**Results for crystals of space group P-3m1: Drude plasma energy, mean nearest-neighbour distance, Fermi velocity and product of resistivity and mean free path**

For 7 crystals of space group P-3m1, the Drude plasma energy, mean nearest-neighbour distance, Fermi velocity and product of resistivity and mean free path were calculated with PBE using VASP 6.6.1 and are given below.

```
crystal,Drude plasma energy (eV),mean nearest-neighbour distance (Å),mean Fermi velocity (×10⁵ m/s),resistivity × mean free path (×10⁻¹⁶ Ω m²)
AlCo3,5.187,2.474,2.480,7.362
FeNi2Ir,5.442,2.538,2.490,7.615
NiRu,5.842,2.528,2.668,5.528
PdPt,6.547,2.760,2.722,4.469
CoAg,6.365,2.563,4.653,9.585
CoCu,6.421,2.467,4.726,8.043
NiAgSn2,6.261,2.666,7.527,10.947
```

A higher Fermi velocity mostly goes with a higher Drude plasma energy. The trend does not hold for NiAgSn2 and PdPt. Although the Fermi velocity of NiAgSn2 is higher (7.527 ×10⁵ m/s versus 2.722 ×10⁵ m/s), its Drude plasma energy, 6.261 eV, is lower than that of PdPt, 6.547 eV. The Fermi velocity spans from 2.480 ×10⁵ m/s for AlCo3 to 7.527 ×10⁵ m/s for NiAgSn2.